**Table of minimum direct gaps for crystals that contain germanium**

The table holds calculated minimum direct gaps. It covers 6 crystals that contain germanium. The method is LDA+SOC, and the program is GPAW. Before these calculations, all structures had been relaxed with r2SCAN+rVV10. The column of mean atomic mass comes from the chemical formula alone.

| crystal | structure | minimum direct gap (eV) | mean atomic mass (u) |
|---|---|---|---|
| GeTe | Pnma | 0.4 | 100.11 |
| ScGe2SbSe5 | P3m1 | 0.4 | 78.54 |
| Ge4Te3Se | Pmc2_1 | 0.4 | 94.04 |
| ScGe2SbS5 | P3m1 | 0.6 | 52.48 |
| GeSn3Se4 | Pm | 0.9 | 93.08 |
| GeH4 | P2_12_12_1 | 5.4 | 15.33 |

A higher mean atomic mass tends to go with a smaller minimum direct gap. GeSn3Se4 and ScGe2SbSe5 run against this tendency. The mean atomic mass of GeSn3Se4 is higher, at 93.08 u against 78.54 u. Yet its minimum direct gap is larger, at 0.9 eV against 0.4 eV.